A table of crystals of the Cu3Au type and their density, density of states near the Fermi level and lattice parameter a

The table lists 17 crystals of the Cu3Au type. For each one it gives the density, density of states near the Fermi level and lattice parameter a. All values were calculated with r2SCAN+rVV10 in the unnamed code.

\begin{tabular}{lrrr}
\hline
crystal & density (g/cm³) & DOS within 0.2 eV of the Fermi level (states/eV per atom) & a (Å) \\
\hline
Li3Pd & 3.68 & 0.302 & 3.8593 \\
TaIr3 & 21.41 & 0.303 & 3.8874 \\
Au3Pd & 17.49 & 0.330 & 4.0456 \\
Co3W & 13.33 & 0.334 & 3.5548 \\
Cu3Pd & 10.10 & 0.358 & 3.6557 \\
Mg3Al & 2.01 & 0.373 & 4.3511 \\
Mg3Cd & 3.60 & 0.377 & 4.4032 \\
Al3Pt & 7.78 & 0.424 & 3.8913 \\
FeCo3 & 8.82 & 0.572 & 3.5245 \\
Ni3Ge & 9.47 & 0.576 & 3.5204 \\
FeNi3 & 8.97 & 0.583 & 3.5019 \\
HfIr3 & 20.66 & 0.636 & 3.9296 \\
Co3Pt & 12.81 & 0.691 & 3.6394 \\
Mg3Sc & 2.15 & 0.814 & 4.4983 \\
Fe3Pd & 8.83 & 0.949 & 3.7205 \\
PtRu3 & 15.00 & 0.955 & 3.8063 \\
TmMg3 & 3.93 & 2.596 & 4.6760 \\
\hline
\end{tabular}

The density of states near the Fermi level ranges from 0.302 states/eV per atom for Li3Pd up to 2.596 states/eV per atom for TmMg3. There is no obvious pattern between the density of states near the Fermi level and the density in these data. Split the table in two. The 4 crystals that contain magnesium average 1.040 states/eV per atom in density of states near the Fermi level, the rest 0.539 states/eV per atom. Li3Pd and TaIr3 have nearly the same density of states near the Fermi level, 0.302 states/eV per atom and 0.303 states/eV per atom. Their density differs clearly, though: 3.68 g/cm³ against 21.41 g/cm³.